Formation energy, volume per atom and minimum optical phonon frequency computed for a set of crystals of three elements

For this entry we calculated the formation energy, volume per atom and minimum optical phonon frequency of 13 crystals of three elements, using SevenNet-l3i5+D3(BJ) as implemented in SevenNet.

```
crystal           structure  formation energy (eV/atom)  volume per atom (Å³)  min. optical phonon at Γ (cm⁻¹)
Mg3CdF8                Pmmm                     −3.2258                 12.35                               17
MgTiO3                 C2/m                     −2.9731                 10.46                              118
MgTiO3                 P4mm                     −2.7702                 12.45                              112
MgTiO3     cubic perovskite                     −2.5579                 11.14                             −282
NaLi7O4                  Cm                     −1.8403                  8.63                              183
Zr2Hf3S10              C2/m                     −1.6719                 21.81                               38
ScNbCl8                  P2                     −1.6393                 26.61                               43
MgSn3O4                Pmm2                     −1.5812                 17.48                               78
ZnSnO2                 I4mm                     −1.2622                 16.37                              130
GeCO4                 F-43m                     −0.9912                 15.16                             −244
ZnHgS2                 P3m1                     −0.5037                 22.61                               40
GaIn4N5                 I-4                     −0.1262                 14.86                              116
CdSiAs2               I-42d                     −0.0918                 23.84                               40
```

Plotting the volume per atom against the minimum optical phonon frequency for this set gives no clear pattern. A negative number in this phonon table stands for an imaginary frequency. When one appears, the structure is not stable in this form.